This file holds band gaps for 12 crystals of three elements. The values come from GLLB-SC calculations run in GPAW. Before these calculations, all structures had been relaxed with r2SCAN+D3(BJ). Mean atomic mass comes from the chemical formula, not from the calculations.

```
crystal   structure  mean atomic mass (u)  band gap (eV)
BeBrCl         Ima2                 41.46           9.41
CaH2O2        P-3m1                 14.82           8.32
ZnH2O2        P-3m1                 19.88           5.01
AlPS4          I222                 31.03           4.38
InPS4          I222                 45.67           3.73
ZnGa2S4       I-42m                 47.58           3.54
MgAu2F12      P-4m2                 43.08           2.86
AgNO2          Imm2                 38.47           2.55
NbS2Br2         P-1                 63.37           2.52
Sn3Se4S2        P-1                 81.79           1.65
W2SeS3       P2_1/m                 90.47           1.47
Ga4TeSe3       P2/m                 80.43           1.37
```

The table shows a trend. Where the mean atomic mass is higher, the band gap is mostly smaller. One exception is InPS4. It has a higher mean atomic mass than AgNO2 (45.67 u against 38.47 u), but its band gap is larger (3.73 eV against 2.55 eV).

BeBrCl and ZnH2O2 also break the trend. Mean atomic mass: 41.46 u for BeBrCl, 19.88 u for ZnH2O2. Band gap: 9.41 eV for BeBrCl, 5.01 eV for ZnH2O2. So BeBrCl has the higher mean atomic mass but the larger band gap. BeBrCl has the largest band gap in the table, 9.41 eV. Ga4TeSe3 has the smallest band gap, 1.37 eV.